**Crystals that contain sulfur: calculated minimum direct gaps**

The values below are minimum direct gaps of 15 crystals that contain sulfur, computed with WC as implemented in GPAW 26.7.0. These calculations start from structures relaxed with another method, PBE. Values of mean atomic mass follow from each formula and are not outputs of the calculations.

```
crystal     structure  mean atomic mass (u)  minimum direct gap (eV)
CaSO4           F-43m                 22.69                     5.20
ZnCd2Se2S        Imm2                 80.03                     0.56
HfSn3S8          R-3m                 65.92                     0.65
ZnS          wurtzite                 48.72                     1.89
Pb2TeS           R-3m                143.51                     0.54
Zn3CdS4          P3m1                 54.60                     1.31
Zn2SeS          P-4m2                 60.45                     1.34
Cd2SeS            R3m                 83.96                     0.46
ZrSn3S8          R-3m                 58.65                     0.58
NaLi4Tl3S4      P-43m                 66.01                     1.34
Ge2Bi2Te4S         Cm                122.85                     0.25
Sr2Zr2S3O3       Pmmm                 50.19                     1.03
Rb3NaLi4S4      P-43m                 36.28                     2.18
Pb2SeS         P4/mmm                131.36                     0.21
KLuS2            R-3m                 69.55                     3.10
```

Of all entries, CaSO4 has the largest minimum direct gap, 5.20 eV, and Pb2SeS the smallest, 0.21 eV. Where the mean atomic mass is higher, the minimum direct gap is usually smaller. Compare KLuS2 and Sr2Zr2S3O3: the mean atomic mass is 69.55 u for KLuS2 and 50.19 u for Sr2Zr2S3O3, yet the minimum direct gap of KLuS2, 3.10 eV, is larger than that of Sr2Zr2S3O3, 1.03 eV.